### Computed density, Young's modulus, Poisson's ratio and elastic constant C44 for crystals that contain platinum

I calculated the density, Young's modulus, Poisson's ratio and elastic constant C44 of 11 crystals that contain platinum with PET-OMat-S in UPET, and the table below lists the results.

```
crystal         structure  density (g/cm³)  Young's modulus (GPa)  Poisson's ratio  C44 (GPa)
YPt4B              P6/mmm           14.866                  173.8            0.341      44.70
Ni2PdPt              P4mm           13.181                  193.2            0.338     105.67
NaPt2         cubic Laves           12.601                  144.5            0.299      65.30
LaCu3Pt2           P6/mmm           11.609                  125.3            0.334      47.79
CoPtSi       half-Heusler           11.189                  175.8            0.348      44.92
NiPtTe2             P-3m1           10.377                   71.1            0.385      21.52
Mn2Ni9Pt           P4/mmm            9.972                  225.5            0.295     121.02
Al6Ni2PtRh3          P4mm            8.179                  185.2            0.325     102.57
TiAl2Pt           Heusler            8.113                  110.9            0.365      49.74
Co3Pt2Si10         I4/mmm            6.658                  132.1            0.348      49.81
PtSn3Se8             R-3m            6.021                   46.5            0.247      19.39
```

I see a tendency for the elastic constant C44 to be higher where the Young's modulus is higher. Compare YPt4B and TiAl2Pt. The Young's modulus of YPt4B is higher (173.8 GPa against 110.9 GPa), and still its elastic constant C44 is lower (44.70 GPa against 49.74 GPa). CoPtSi and Co3Pt2Si10 also go against the trend. CoPtSi has the higher Young's modulus of the two (175.8 GPa against 132.1 GPa), but its elastic constant C44 is lower than that of Co3Pt2Si10 (44.92 GPa against 49.81 GPa).